**Calculated formation energy, density, mean nearest-neighbour distance and density of states near the Fermi level of crystals that contain vanadium**

Calculations with PBEsol, performed in VASP 6.6.1, provide the formation energy, density, mean nearest-neighbour distance and density of states near the Fermi level of the 16 crystals that contain vanadium shown below.

| crystal | formation energy (eV/atom) | density (g/cm³) | mean nearest-neighbour distance (Å) | DOS within 0.2 eV of the Fermi level (states/eV per atom) |
|---|---|---|---|---|
| NbV (P2_1/m) | 0.068 | 7.81 | 2.6088 | 1.6 |
| V7Mn (I4/mmm) | -0.091 | 6.83 | 2.5195 | 1.4 |
| V7Co (I4/mmm) | -0.101 | 6.93 | 2.5141 | 0.9 |
| V3Cu2 (I4/mmm) | 0.021 | 7.52 | 2.5025 | 0.7 |
| VCr5Co4 (P4/mmm) | 0.146 | 8.10 | 2.4395 | 0.9 |
| VNi2Pd3SiGe2 (Pm) | -0.401 | 9.01 | 2.3916 | 0.7 |
| Li2VBiS6 (R-3) | -0.500 | 4.03 | 2.3612 | 0.6 |
| Ta3VC2N2 (P3m1) | -0.787 | 12.83 | 2.1837 | 0.6 |
| HfNb2V2N5 (R3m) | -1.324 | 9.03 | 2.1305 | 0.6 |
| LuVPb2O6 (P4/mmm) | -2.037 | 9.19 | 2.1234 | 0.2 |
| VMo2N3 (P-6m2) | -0.838 | 8.42 | 2.1108 | 0.5 |
| V2GeSnH2 (Pmm2) | -0.137 | 7.21 | 2.0915 | 0.5 |
| Ta2V2CN3 (C2/m) | -1.074 | 11.20 | 2.0912 | 0.4 |
| Ti2Nb2VN5 (I4mm) | -1.493 | 6.89 | 2.0878 | 0.5 |
| TaV2N3 (P-3m1) | -1.136 | 9.78 | 2.0775 | 0.7 |
| TaV2N3 (Cm) | -1.350 | 9.76 | 2.0567 | 0.1 |

At 2.6088 Å, NbV has the largest mean nearest-neighbour distance in the table, and TaV2N3 (Cm), at 2.0567 Å, has the smallest. Across the table, the mean nearest-neighbour distance is usually larger where the density of states near the Fermi level is higher. Against this tendency, the mean nearest-neighbour distance of TaV2N3 (P-3m1) is smaller than that of LuVPb2O6, 2.0775 Å as opposed to 2.1234 Å, even though TaV2N3 (P-3m1) has the higher density of states near the Fermi level of the two (0.7 states/eV per atom as opposed to 0.2 states/eV per atom).